The formation energy and density of states near the Fermi level reported here for 15 crystals that contain tantalum are calculated values. They were obtained with GPAW, using r2SCAN.

```
crystal     structure  formation energy (eV/atom)  DOS within 0.2 eV of the Fermi level (states/eV per atom)
TaNbN2          P-6m2                      -1.338                                                      0.045
TaNb3VN5           Cm                      -1.312                                                      0.094
Hf2Ta3C5         C2/m                      -0.922                                                      0.248
Ta2MoCN2         Amm2                      -0.888                                                      0.169
Ta2PC        P6_3/mmc                      -0.858                                                      0.285
TiTa3Nb2C3         Cm                      -0.703                                                      0.352
TaNbIr6         P-6m2                      -0.697                                                      0.352
Ta3Mo3C2N          P3                      -0.530                                                      0.412
TaP         rock salt                      -0.488                                                      0.669
TaVC2           P-6m2                      -0.475                                                      0.451
TaVMoC2           R3m                      -0.463                                                      0.620
Ta3Nb3Al2        Pmm2                      -0.193                                                      1.292
TiTaMo2       Heusler                      -0.108                                                      1.180
Ta3SiC4         P-43m                       0.001                                                      0.492
Zr2TaAlW4      P4/mmm                       0.207                                                      0.949
```

The highest formation energy in the table is found for Zr2TaAlW4, at 0.207 eV/atom, and the lowest for TaNbN2, at -1.338 eV/atom. Where the density of states near the Fermi level is higher, the formation energy is mostly higher too. An exception to this trend is TaP: its density of states near the Fermi level is higher than that of Ta3SiC4 (0.669 states/eV per atom vs 0.492 states/eV per atom), yet its formation energy is lower (-0.488 eV/atom vs 0.001 eV/atom).